Minimum direct gaps of crystals that contain germanium

The table gives the minimum direct gaps calculated for 20 crystals that contain germanium. The calculations were performed with GPAW at the revPBE level. Prior to these calculations, all structures were relaxed at the PBEsol level. The mean atomic mass is included for reference and is derived from the chemical formula rather than from the calculations.

```json
[
  {"crystal": "Si5GeN8", "structure": "Pm", "minimum direct gap (eV)": 4.32, "mean atomic mass (u)": 23},
  {"crystal": "Si2GeO6", "structure": "C222", "minimum direct gap (eV)": 4.86, "mean atomic mass (u)": 25},
  {"crystal": "Si2GeN4", "structure": "P2_1/m", "minimum direct gap (eV)": 3.92, "mean atomic mass (u)": 26},
  {"crystal": "SiGeO4", "structure": "I4_1md", "minimum direct gap (eV)": 2.89, "mean atomic mass (u)": 27},
  {"crystal": "SiGeO4", "structure": "P2_1/c", "minimum direct gap (eV)": 3.06, "mean atomic mass (u)": 27},
  {"crystal": "SiGeO4", "structure": "F-43m", "minimum direct gap (eV)": 4.33, "mean atomic mass (u)": 27},
  {"crystal": "TiGeO4", "structure": "Cmmm", "minimum direct gap (eV)": 1.34, "mean atomic mass (u)": 31},
  {"crystal": "SiGe3O8", "structure": "P2/m", "minimum direct gap (eV)": 2.28, "mean atomic mass (u)": 31},
  {"crystal": "MgZnGe2O6", "structure": "Cm", "minimum direct gap (eV)": 1.97, "mean atomic mass (u)": 33},
  {"crystal": "GeO2", "structure": "I4_1/amd", "minimum direct gap (eV)": 2.97, "mean atomic mass (u)": 35},
  {"crystal": "Ge3N4", "structure": "P6_3/m", "minimum direct gap (eV)": 2.22, "mean atomic mass (u)": 39},
  {"crystal": "Ge3N4", "structure": "I-43d", "minimum direct gap (eV)": 1.93, "mean atomic mass (u)": 39},
  {"crystal": "In2SiGeO7", "structure": "Cm", "minimum direct gap (eV)": 2.67, "mean atomic mass (u)": 40},
  {"crystal": "ZnGeN2", "structure": "Pna2_1", "minimum direct gap (eV)": 1.93, "mean atomic mass (u)": 42},
  {"crystal": "ZrHfSiGeO8", "structure": "I-4", "minimum direct gap (eV)": 4.43, "mean atomic mass (u)": 42},
  {"crystal": "GeSnO4", "structure": "Cmmm", "minimum direct gap (eV)": 1.06, "mean atomic mass (u)": 43},
  {"crystal": "Si4GeSn", "structure": "Imm2", "minimum direct gap (eV)": 0.34, "mean atomic mass (u)": 51},
  {"crystal": "GeSnCO", "structure": "R3m", "minimum direct gap (eV)": 1.63, "mean atomic mass (u)": 55},
  {"crystal": "Ge3Sn3Te3SeS2", "structure": "Cm", "minimum direct gap (eV)": 0.22, "mean atomic mass (u)": 92},
  {"crystal": "ZnTl2GeSe4", "structure": "I-42m", "minimum direct gap (eV)": 0.33, "mean atomic mass (u)": 108}
]
```

The largest minimum direct gap in the table is found for Si2GeO6 (4.86 eV), and the smallest for Ge3Sn3Te3SeS2 (0.22 eV). A tendency for the minimum direct gap to be smaller in crystals whose mean atomic mass is higher can be seen in the table. An exception is found for ZrHfSiGeO8 and TiGeO4. The mean atomic mass of ZrHfSiGeO8 is higher (42 u against 31 u), yet its minimum direct gap is larger (4.43 eV against 1.34 eV).